**Computed volumes per atom for crystals of space group R3m**

For 11 crystals of space group R3m, the volumes per atom given below were calculated with r2SCAN in VASP. Unlike the other columns, the mean atomic mass comes from the formula, not from the calculations.

\begin{tabular}{lrr}
\hline
crystal & mean atomic mass (u) & volume per atom (Å³) \\
\hline
Ga5B2N7 & 33.4 & 9.9 \\
Ti5Nb2C3N4 & 36.9 & 10.2 \\
TiBiO3 & 61.0 & 12.7 \\
TiVSi & 42.3 & 15.6 \\
Si4C & 24.9 & 15.9 \\
GeSnPb6C6 & 107.6 & 20.2 \\
Al3AsSe3 & 56.1 & 23.4 \\
In2SbN & 91.4 & 24.1 \\
SnPbSeS & 109.2 & 26.8 \\
HfGe2Sn & 110.6 & 28.6 \\
Ga4InSb5 & 100.3 & 30.1 \\
\hline
\end{tabular}

Ordered by volume per atom, the crystals fall roughly into the same order of mean atomic mass. The trend does not hold for Si4C relative to Ti5Nb2C3N4. The volume per atom is larger for Si4C (15.9 Å³) than for Ti5Nb2C3N4 (10.2 Å³), while the mean atomic mass is lower for Si4C (24.9 u) than for Ti5Nb2C3N4 (36.9 u).

In2SbN and GeSnPb6C6 also break the trend: the volume per atom of In2SbN is larger, at 24.1 Å³ compared with 20.2 Å³, yet its mean atomic mass is lower, at 91.4 u compared with 107.6 u. Of the crystals listed, 3 contain titanium. Their volume per atom averages 12.8 Å³, that of the others 22.4 Å³.